10 films with (101) faces were calculated with PBEsol in GPAW. The table gives their minimum direct gap, ionisation energy and electron affinity.

```
crystal           crystal structure                     film  minimum direct gap (eV)  ionisation energy (eV)  electron affinity (eV)
SiO2(101)                    rutile                    9.0 Å                    3.829                     7.0                    3.21
ZrO2(101)                  P4_2/nmc                    8.8 Å                    3.799                     6.8                    3.20
Sc2BiSeBrO3(101)                  –   7 Å, Se at the surface                    2.909                     6.2                    3.67
TeO2(101)                  P4_12_12                   12.2 Å                    2.580                     6.1                    3.59
Zr5Se2O8(101)                     –  15 Å, Se at the surface                    1.246                     6.0                    4.71
Pt3SeS2(101)                      –   9 Å, Se at the surface                    0.300                     5.2                    5.03
SiGe2(101)                 I4_1/amd          7.7 Å, H-capped                    1.275                     4.5                    3.37
Ba3Zn6As4P2(101)                  –   12 Å, P at the surface                    0.466                     4.4                    3.99
Bi2TeO2(101)                      –   8 Å, Bi at the surface                    1.136                     4.2                    3.22
LiCuS(101)                 P4_2/mmc                    6.4 Å                    0.890                     3.5                    2.64
```

SiO2(101) has the largest minimum direct gap in the table, 3.829 eV, and Pt3SeS2(101) the smallest, 0.300 eV. The ionisation energy and the minimum direct gap tend to increase together across the table. Pt3SeS2(101) and Bi2TeO2(101) go against this: Pt3SeS2(101) has the higher ionisation energy (5.2 eV against 4.2 eV), yet its minimum direct gap is smaller, 0.300 eV against 1.136 eV. Averaged over the 6 crystals that contain oxygen, the minimum direct gap is 2.583 eV. The remaining entries average 0.733 eV.